Calculated maximum gap near the Fermi level and maximum shift of a host atom of point defects in crystals that contain oxygen

For 9 point defects in crystals that contain oxygen, the table gives the maximum gap near the Fermi level and maximum shift of a host atom as obtained from PBE calculations carried out with SIESTA.

| crystal | crystal structure | defect | max. gap near the Fermi level (eV) | max. shift of a host atom (Å) |
|---|---|---|---|---|
| Mg2ZnO3 | P-3m1 | Mg-on-Zn antisite, cell of 24 atoms | 3.1 | 0.022 |
| MgZn3O4 | P-43m | Mg vacancy, cell of 31 atoms | 1.4 | 0.110 |
| PbSb2O6 | P-31m | Pb-on-Sb antisite, cell of 27 atoms | 1.5 | 0.161 |
| HfO2 | – | Hf vacancy, sheet, cell of 35 atoms | 4.3 | 0.203 |
| ZrHf3O8 | I-42m | Hf vacancy (site 1 of 2), cell of 23 atoms | 4.4 | 0.314 |
| TiSn3O8 | Cmmm | H interstitial, cell of 25 atoms | 1.5 | 0.346 |
| ZrO2 | P4_2/nmc | Zr vacancy, cell of 23 atoms | 3.0 | 0.372 |
| Hf2GeSnO8 | Cmm2 | O vacancy (site 3 of 4), cell of 23 atoms | 1.3 | 0.500 |
| Li3VO4 | Pmn2_1 | Li-on-V antisite, cell of 32 atoms | 2.2 | 1.597 |

Of the crystals listed, the Hf vacancy in ZrHf3O8 has the largest maximum gap near the Fermi level, 4.4 eV, and the O vacancy in Hf2GeSnO8 the smallest, 1.3 eV. The maximum shift of a host atom does not follow the maximum gap near the Fermi level in any recognisable way here. Among the entries, 3 crystals contain hafnium. Their maximum gap near the Fermi level averages 3.3 eV, while the others average 2.1 eV.